Calculated ionisation energy, electron affinity and surface energy of films that contain gallium

For 6 films that contain gallium, the ionisation energy, electron affinity and surface energy were computed with PBEsol. The program used was Quantum ESPRESSO 7.5. The table summarises the results.

| crystal | crystal structure | film | ionisation energy (eV) | electron affinity (eV) | surface energy (J/m²) |
|---|---|---|---|---|---|
| GaIn2AsP2(11-20) | P3m1 | 4.1 Å | 5.374 | 3.7 | 0.51 |
| Ga2InAs3(110) | Cmc2_1 | 8.0 Å | 5.122 | 3.8 | 0.52 |
| Al2GaIn2As5(11-20) | R3m | 8.3 Å | 5.117 | 4.1 | 0.61 |
| Al4GaSb5(11-20) | R3m | 8.7 Å | 4.818 | 4.2 | 0.60 |
| GaBP2(11-20) | P3m1 | 7.0 Å | 5.184 | 4.3 | 0.63 |
| GaHO2(010) | Pnma | 4.5 Å | 8.427 | 5.7 | 1.25 |

Among these crystals, the electron affinity is largest for GaHO2(010) and smallest for GaIn2AsP2(11-20), with values of 5.7 eV and 3.7 eV respectively. Broadly speaking, the surface energy increases with the electron affinity in this set, so that a larger electron affinity generally means a higher surface energy. The trend does not hold for Al4GaSb5(11-20) and Al2GaIn2As5(11-20). Although the electron affinity of Al4GaSb5(11-20) is larger (4.2 eV compared with 4.1 eV), its surface energy of 0.60 J/m² is lower than the 0.61 J/m² of Al2GaIn2As5(11-20). Averaged over the 3 crystals that contain indium, the electron affinity comes to 3.9 eV, compared with 4.7 eV for the others.